## Point defects in crystals that contain silicon: distance to the site's neighbours and change in volume per atom

The following table collects distance to the site's neighbours and change in volume per atom for 16 point defects in crystals that contain silicon. These are calculated values, obtained with PET-OMat-S using UPET 0.3.1.

```
crystal,crystal structure,defect,mean distance to neighbours (Å),change in volume (%)
Hf4Ti4Si5,Cmmm,"Ga-doped, cell of 26 atoms",2.7157,0.31
ZnSiP2,I-42d,"Sb-doped, cell of 40 atoms",2.7057,2.26
MnSi,P2_13,12.5% Zn,2.6367,3.21
CoNi3Si4,Pm,"Cu-doped, cell of 32 atoms",2.5172,0.61
NiMoSi,half-Heusler,12.5% Ga,2.4812,0.72
Si7Ge5,Cm,4.76% Al,2.4499,0.79
Mn3Si,Fm-3m,16.7% Co,2.4353,0.36
Si3Ge2C,Cm,25% As,2.4186,0.28
HfSiC2,P3m1,5.56% P,2.3651,3.03
Si7SnC8,F-43m,3.12% As,2.2570,2.08
Si3Ge2,C2/m,16.7% B,2.1051,-8.55
SnSiO4,Cmmm,"6.25% N, +3% biaxial strain in the (010) plane",2.0760,0.37
Si3GeO8,Immm,"Ag-doped, cell of 36 atoms",2.0101,4.12
Si3Ge3N8,Imm2,"Al-doped, cell of 28 atoms",1.9935,1.30
SiC,P6_3mc,"Al-doped, cell of 32 atoms",1.9879,1.20
TaSiC2,P3m1,11.1% B,1.7799,-1.64
```

If we compare the change in volume per atom with the distance to the site's neighbours, no clear pattern appears in this set of crystals. The distance to the site's neighbours ranges from 1.7799 Å for TaSiC2 with 11.1% B to 2.7157 Å for Ga-doped Hf4Ti4Si5.